For 8 crystals that contain zirconium I have put together the effective electron mass and band gap below. None of these numbers are measured. They come from r2SCAN+rVV10 calculations run in VASP. The structures were not relaxed with the same method. That step had been done with PBEsol beforehand. Unlike the other columns, the mean atomic mass is simply worked out from the formula and is not a computed result.

| crystal | structure | electron mass (mₑ) | band gap (eV) | mean atomic mass (u) |
|---|---|---|---|---|
| ZrSnSe4 | I-4 | 0.6 | 1.1 | 87.6 |
| Zr3HfS8 | P-43m | 0.4 | 1.3 | 59.1 |
| ZrSnS4 | I-4 | 0.6 | 1.7 | 56.4 |
| Ba2ZrTiO6 | Pmm2 | 1.9 | 2.8 | 51.0 |
| ZrSnPb2O6 | P4/mmm | 0.3 | 2.8 | 72.0 |
| BaSr2Zr3O9 | P4/mmm | 0.5 | 3.8 | 48.7 |
| BaSrZr2O6 | Imm2 | 0.7 | 4.1 | 50.3 |
| Zr2HfO6 | C2 | 0.6 | 4.9 | 50.8 |

- Of the crystals in the table, Zr2HfO6 has the largest band gap (4.9 eV) and ZrSnSe4 the smallest band gap (1.1 eV).
- The band gap and the mean atomic mass mostly move in opposite directions here, with a larger band gap usually meaning a lower mean atomic mass.
- An example that does not fit is Zr2HfO6, whose band gap of 4.9 eV is larger than the 3.8 eV of BaSr2Zr3O9, while its mean atomic mass, at 50.8 u, is higher than the 48.7 u of BaSr2Zr3O9.
- The 5 crystals that contain oxygen have a mean band gap of 3.7 eV, the others one of 1.4 eV.